**Calculated mean nearest-neighbour distance and band gap for crystals of space group P2/c**

For 12 crystals of space group P2/c we calculated mean nearest-neighbour distance and band gap with r2SCAN, using the unnamed code, and collected the results in the table.

| crystal | mean nearest-neighbour distance (Å) | band gap (eV) |
|---|---|---|
| CuWO4 | 1.858 | 0.55 |
| MgWO4 | 1.871 | 3.80 |
| ScTaO4 | 1.952 | 4.66 |
| LuTaO4 | 1.965 | 4.63 |
| YTaO4 | 1.974 | 4.59 |
| LaTaO4 | 2.003 | 4.44 |
| TaBiO4 | 2.007 | 3.13 |
| TiTaV2C4 | 2.105 | 0.00 |
| Mg2ZnSi2 | 2.547 | 0.00 |
| AgAuTe4 | 2.711 | 0.00 |
| TaNb2In | 2.811 | 0.00 |
| Mg2ZnPb2 | 2.826 | 0.00 |

The band gap drops steadily along ScTaO4 4.66 eV, YTaO4 4.59 eV, LaTaO4 4.44 eV, where a single element is replaced by the next one down its group. There is a tendency for the mean nearest-neighbour distance to be smaller in crystals whose band gap is larger. Compare YTaO4 with CuWO4. With 4.59 eV, YTaO4 has a larger band gap than CuWO4 (0.55 eV), and still its mean nearest-neighbour distance of 1.974 Å is larger than that of CuWO4, which is 1.858 Å. The same happens for LuTaO4 and MgWO4. Although LuTaO4 has the larger band gap of the two (4.63 eV for LuTaO4, 3.80 eV for MgWO4), its mean nearest-neighbour distance is larger, with 1.965 Å against 1.871 Å for MgWO4. Averaged over the 7 crystals that contain oxygen, the band gap is 3.69 eV, against 0.00 eV for the rest.